Oxygen interstitials in crystals that contain oxygen: maximum shift of a host atom and density of states near the Fermi level

The table below lists the maximum shift of a host atom and density of states near the Fermi level of 6 oxygen interstitials in crystals that contain oxygen, all calculated with PBEsol in VASP 6.6.1.

| crystal | crystal structure | defect | max. shift of a host atom (Å) | DOS within 0.4 eV of the Fermi level (states/eV per atom) |
|---|---|---|---|---|
| CuO | P4_2/mmc | O interstitial, cell of 33 atoms | 0.69 | 0.516 |
| RuO2 | P4_2/mnm | O interstitial, cell of 25 atoms | 0.68 | 0.628 |
| Cr2NiO4 | spinel | O interstitial, cell of 29 atoms | 1.12 | 0.484 |
| Ba2TiNbO6 | P4/mmm | O interstitial, cell of 31 atoms | 2.13 | 0.126 |
| MnO | rock salt | O interstitial, cell of 33 atoms | 0.53 | 0.613 |
| RhO2 | P4_2/mnm | O interstitial, cell of 25 atoms | 0.68 | 0.546 |

The O interstitial in Ba2TiNbO6 tops the list for maximum shift of a host atom with 2.13 Å, while the O interstitial in MnO comes last with 0.53 Å. As a rule, the maximum shift of a host atom falls as the density of states near the Fermi level rises in this table. The O interstitial in RuO2 and the O interstitial in MnO go against this tendency. The O interstitial in RuO2 has the higher density of states near the Fermi level (0.628 states/eV per atom against 0.613 states/eV per atom), yet its maximum shift of a host atom is larger than that of the O interstitial in MnO: 0.68 Å compared with 0.53 Å.